**Band gaps for a set of crystals of space group Cm**

The band gaps of 11 crystals of space group Cm were computed with GPAW, using HSE06@PBE, and are shown in the following table. All structures come from a preceding relaxation carried out with PBE. The mean atomic mass in the table is not a result of the calculations. It follows directly from the formula.

```
crystal,band gap (eV),mean atomic mass (u)
ZnCd3Te4,1.388,114.13
Ge6SnTe6Se,0.625,99.93
ZnCd3Se4,1.426,89.81
Zn6Te5S,1.570,88.53
AlGaIn2As2P2,1.277,67.27
ZnCd3S4,2.143,66.36
SiGe2PbS5,1.205,60.09
SrCaSnPbO6,1.979,54.96
AlGa3In2P6,1.785,54.30
Al2Ga5InN8,2.820,39.34
MgZn5O6,2.805,37.27
```

The largest band gap in the table belongs to Al2Ga5InN8, at 2.820 eV. The smallest belongs to Ge6SnTe6Se, at 0.625 eV. Crystals with a larger band gap mostly have a lower mean atomic mass. The tendency does not hold for ZnCd3Se4 and SiGe2PbS5. With 1.426 eV against 1.205 eV, ZnCd3Se4 has the larger band gap, but with 89.81 u against 60.09 u, its mean atomic mass is higher. The series ZnCd3S4 2.143 eV, ZnCd3Se4 1.426 eV, ZnCd3Te4 1.388 eV replaces one element by the next heavier member of its group each time. The band gap drops with every replacement.